Calculated values, r2SCAN+rVV10 in VASP 6.6.1: density of states near the Fermi level, net spin moment per atom and degree of spin polarisation near the Fermi level for 6 crystals of space group Immm, one row per crystal. I used structures relaxed beforehand with PBEsol. I took the mean atomic mass from the formula, not from the calculations.

| crystal | DOS within 0.2 eV of the Fermi level (states/eV per atom) | mean atomic mass (u) | net moment per atom (μB) | degree of spin polarisation (%) |
|---|---|---|---|---|
| Ni2Au | 1.2 | 105 | 0.435 | 74.15 |
| Ni2Pt | 1.1 | 104 | 0.663 | 73.05 |
| MnFe2Co2 | 0.7 | 57 | 2.391 | 49.21 |
| Sc3FeC4 | 0.3 | 30 | 0.109 | 6.17 |
| CrGe2S3 | 0.2 | 49 | 0.667 | 99.82 |
| NbCr4N5 | 0.2 | 37 | 1.055 | 16.72 |

I see a tendency for the mean atomic mass to be higher where the degree of spin polarisation near the Fermi level is higher. One exception is CrGe2S3: its degree of spin polarisation near the Fermi level is higher than that of Ni2Pt (99.82 % against 73.05 %), yet its mean atomic mass is lower (49 u against 104 u). The degree of spin polarisation near the Fermi level of CrGe2S3, 99.82 %, is the highest degree of spin polarisation near the Fermi level here, while that of Sc3FeC4, 6.17 %, is the lowest degree of spin polarisation near the Fermi level.